For 9 crystals of space group P4/mmm, the density of states near the Fermi level and Fermi velocity given below were obtained from WC calculations performed in FLEUR. The crystal structures had been relaxed beforehand with PBEsol.

| crystal | DOS within 0.2 eV of the Fermi level (states/eV per atom) | mean Fermi velocity (×10⁵ m/s) |
|---|---|---|
| NbV3 | 1.755 | 3.5 |
| VRh | 1.076 | 4.5 |
| TiNiSi2 | 0.478 | 4.1 |
| ZrSiN2 | 0.417 | 7.3 |
| Nb2CuRu | 0.795 | 3.3 |
| TaCoRu2 | 1.086 | 4.0 |
| VPt | 0.673 | 4.7 |
| TiTaCN | 0.338 | 8.0 |
| CuIr | 1.483 | 3.5 |

- A higher density of states near the Fermi level generally goes with a lower Fermi velocity in this set.
- TaCoRu2 and Nb2CuRu depart from this tendency. TaCoRu2 has the higher density of states near the Fermi level (1.086 states/eV per atom against 0.795 states/eV per atom), yet its Fermi velocity (4.0 ×10⁵ m/s) is higher than that of Nb2CuRu (3.3 ×10⁵ m/s).
- With 1.755 states/eV per atom, NbV3 shows the highest density of states near the Fermi level of the crystals listed, whereas TiTaCN shows the lowest density of states near the Fermi level, 0.338 states/eV per atom.